The table lists the band gaps of 6 crystals that contain selenium, as calculated with LDA in GPAW with local orbitals. The calculations were performed on structures relaxed in advance with rVV10. The mean atomic mass was obtained from the formula, not from the calculations.

<table>
<tr><th>crystal</th><th>structure</th><th>band gap (eV)</th><th>mean atomic mass (u)</th></tr>
<tr><td>Ge4Se3S</td><td>Pm</td><td>0.9</td><td>70</td></tr>
<tr><td>Cd2AsPSe6</td><td>R3</td><td>0.7</td><td>80</td></tr>
<tr><td>ZrSn3Se8</td><td>P-3m1</td><td>0.2</td><td>90</td></tr>
<tr><td>WSnSeS3</td><td>P3m1</td><td>0.0</td><td>80</td></tr>
<tr><td>MoSnSeS3</td><td>P3m1</td><td>0.0</td><td>65</td></tr>
<tr><td>Zr4Te7Se</td><td>P3m1</td><td>0.0</td><td>111</td></tr>
</table>

The band gap and the mean atomic mass do not appear to be related in any clear way here.